**Density, volume per atom and formation energy of crystals that contain aluminium**

The data set covers 15 crystals that contain aluminium. For each of them the table gives the density, volume per atom and formation energy, calculated with r2SCAN in GPAW 26.7.0.

```
crystal	density (g/cm³)	volume per atom (Å³)	formation energy (eV/atom)
AlBiO3 (P6_3/mmc)	7.34	12.851	-2.0380
Al2CoIr (Heusler)	10.09	12.547	-0.7892
TiAl9Ni2Pt3 (R3)	6.97	15.778	-0.6676
GaAl3As4 (Amm2)	4.08	22.938	-0.5891
Al2GaAs3 (Imm2)	4.21	22.933	-0.5741
AlGaInAs3 (P3m1)	4.89	24.669	-0.4705
AlGa3In2As6 (Cm)	5.13	24.671	-0.4457
Al2CuAgTe4 (I-4)	5.27	28.959	-0.4328
AlIn5As5P (Pmm2)	5.19	26.863	-0.4290
AlGa4In3As8 (Pm)	5.21	24.881	-0.4230
Nb3Al2W3C4 (P3m1)	10.00	12.905	-0.2949
TiTaAl3Co3 (R-3m)	7.58	13.326	-0.2006
TaAl2W3Mo2 (C2)	13.00	15.618	-0.1829
BaZrAl8 (C2/m)	3.55	20.813	-0.1600
AlB2 (P6/mmm)	3.18	8.468	-0.0364
```

The formation energy ranges from -2.0380 eV/atom for AlBiO3 up to -0.0364 eV/atom for AlB2. The formation energy and the density appear unrelated in this set of crystals.